Calculated density, formation energy and volume per atom of crystals that contain molybdenum

For 10 crystals that contain molybdenum I calculated the density, formation energy and volume per atom with MACE-MPA-0, running the calculations in MACE. The table lists the results. The mean atomic mass follows from the chemical formula alone, so it is not a computed result.

| crystal | density (g/cm³) | mean atomic mass (u) | formation energy (eV/atom) | volume per atom (Å³) |
|---|---|---|---|---|
| TiCrMoN3 (P3m1) | 7.0 | 40 | -0.822 | 9.406 |
| Al2Mo2CN3 (P3m1) | 6.4 | 37 | -0.328 | 9.768 |
| Mo3SiGe5 (C2) | 8.3 | 75 | -0.167 | 15.091 |
| Ta3Mo2C5 (Immm) | 12.0 | 79 | -0.344 | 10.971 |
| NiPtMo2 (P2/m) | 12.7 | 111 | 0.010 | 14.527 |
| Ti3Mo (Fm-3m) | 6.1 | 60 | -0.001 | 16.235 |
| Ti2MoCN2 (P-3m1) | 6.4 | 39 | -1.097 | 9.987 |
| TiNbMo2 (Heusler) | 8.3 | 83 | -0.101 | 16.559 |
| Zr2HfMoC2N2 (Cm) | 8.6 | 64 | -0.760 | 12.229 |
| MoSiGe (Fdd2) | 7.6 | 66 | -0.265 | 14.370 |

The formation energy ranges from -1.097 eV/atom for Ti2MoCN2 up to 0.010 eV/atom for NiPtMo2. On the whole, a higher formation energy goes with a larger volume per atom in this table.

Al2Mo2CN3 has a higher formation energy than Zr2HfMoC2N2 (-0.328 eV/atom against -0.760 eV/atom), yet its volume per atom is smaller (9.768 Å³ against 12.229 Å³). Of the crystals in the table, 4 contain nitrogen. Their mean formation energy is -0.752 eV/atom, while the others average -0.145 eV/atom.